## Calculated longitudinal speed of sound, band gap, Debye temperature and Poisson's ratio for crystals of space group Imm2

This table holds the longitudinal speed of sound, band gap, Debye temperature and Poisson's ratio of 14 crystals of space group Imm2, calculated with r2SCAN in the unnamed plane-wave code.

\begin{tabular}{lrrrr}
\hline
crystal & longitudinal speed of sound (km/s) & band gap (eV) & elastic Debye temperature (K) & Poisson's ratio \\
\hline
In2AuSb3 & 2.94 & 0.00 & 113.45 & 0.42 \\
ZrAu7Pt & 3.18 & 0.00 & 133.16 & 0.44 \\
Cs3Rb2Ca2As3 & 3.07 & 0.64 & 172.12 & 0.26 \\
ZnHg2TeS2 & 3.42 & 0.19 & 184.71 & 0.35 \\
NaLi2Lu3Rh3Sb3 & 4.30 & 0.69 & 299.41 & 0.28 \\
AlGaBSb3 & 4.81 & 0.22 & 317.65 & 0.24 \\
SiGe3Sn2 & 4.83 & 0.16 & 323.57 & 0.22 \\
SiSn & 5.09 & 0.00 & 329.28 & 0.23 \\
TaNbP2 & 6.35 & 0.00 & 471.62 & 0.27 \\
SiGe & 6.57 & 0.65 & 476.01 & 0.20 \\
CuSi2P3 & 7.60 & 0.00 & 555.00 & 0.25 \\
LuYAl2O6 & 7.19 & 5.13 & 615.30 & 0.28 \\
LaYAl2O6 & 7.86 & 4.67 & 684.68 & 0.25 \\
VMoN2 & 9.36 & 0.00 & 867.81 & 0.23 \\
\hline
\end{tabular}

Cs3Rb2Ca2As3 and SiGe have nearly the same band gap (0.64 eV and 0.65 eV) but clearly different Debye temperatures: 172.12 K and 476.01 K. Set side by side, the band gaps and Debye temperatures of these crystals show no clear pattern. Mean band gap: 3.34 eV for the 3 crystals that contain aluminium, 0.21 eV for the others.